### Point defects in crystals that contain tantalum and their defect formation energy, maximum shift of a host atom and outward shift of the neighbours

What follows is a table of 14 point defects in crystals that contain tantalum with their defect formation energy, maximum shift of a host atom and outward shift of the neighbours. None of the values is measured. All were calculated at the PBEsol level using VASP 6.6.1.

```
crystal,crystal structure,defect,defect formation energy (eV),max. shift of a host atom (Å),mean outward shift of neighbours (Å)
Ti2TaNbAl12,Pmmm,"Al vacancy (site 6 of 6), cell of 31 atoms",2.85,0.112,-0.046
HfTa2C3,P-3m1,"Ta-on-Hf antisite, cell of 48 atoms",0.86,0.035,-0.034
KLiTa2O6,C2,"Ta vacancy (site 1 of 2), cell of 29 atoms",16.64,1.160,-0.030
TiTaAl6,P4/mmm,"Ta vacancy, cell of 31 atoms",1.74,0.132,-0.010
TaCo2Rh,P4/mmm,"Co vacancy, cell of 31 atoms",2.22,0.059,-0.007
Ta3Nb,Fm-3m,"Ta-on-Nb antisite, cell of 32 atoms",0.01,0.016,0.008
Ti2TaN3,P-3m1,"Ta vacancy, cell of 47 atoms",0.59,0.113,0.014
K3TaNb2O9,Amm2,"K vacancy (site 1 of 2), cell of 29 atoms",4.52,0.040,0.026
HfTa2NbC4,P2/m,"Hf-on-Ta antisite (site 2 of 2), cell of 32 atoms",-0.62,0.030,0.027
TaAs,I4_1md,"Ta-on-As antisite, cell of 36 atoms",5.45,0.213,0.066
ScTaC2,Pmmn,"C vacancy (next to 4 Sc and 2 Ta), cell of 31 atoms",0.55,0.128,0.073
K2TaNbO6,Fm-3m,"O vacancy, cell of 29 atoms",5.81,0.113,0.089
TiTaNbN3,P-6,"Ta vacancy, cell of 35 atoms",5.96,0.154,0.090
Ta2CoO6,P4_2/mnm,"O vacancy (site 1 of 2), cell of 35 atoms",4.70,0.368,0.139
```

No crystal in the table exceeds the Ta vacancy in KLiTa2O6 in maximum shift of a host atom, which reaches 1.160 Å there, and none falls below the Ta-on-Nb antisite in Ta3Nb, at 0.016 Å. As a rule, though not a strict one, the crystals with a larger maximum shift of a host atom are also those with a higher defect formation energy. One exception is the C vacancy in ScTaC2 compared with the K vacancy in K3TaNb2O9. Although the maximum shift of a host atom of the C vacancy in ScTaC2 is larger, at 0.128 Å against 0.040 Å, its defect formation energy of 0.55 eV is lower than the 4.52 eV of the K vacancy in K3TaNb2O9. Likewise, when we compare the Ta vacancy in TiTaAl6 with the O vacancy in K2TaNbO6, the Ta vacancy in TiTaAl6 has the larger maximum shift of a host atom of the two, at 0.132 Å versus 0.113 Å, whereas its defect formation energy, 1.74 eV, is lower than that of the O vacancy in K2TaNbO6, which is 5.81 eV. If we separate out the 4 crystals that contain oxygen, their mean maximum shift of a host atom is 0.420 Å, against 0.099 Å for the rest. The defects carry no charge, and the energies assume that atoms are exchanged with the pure elements.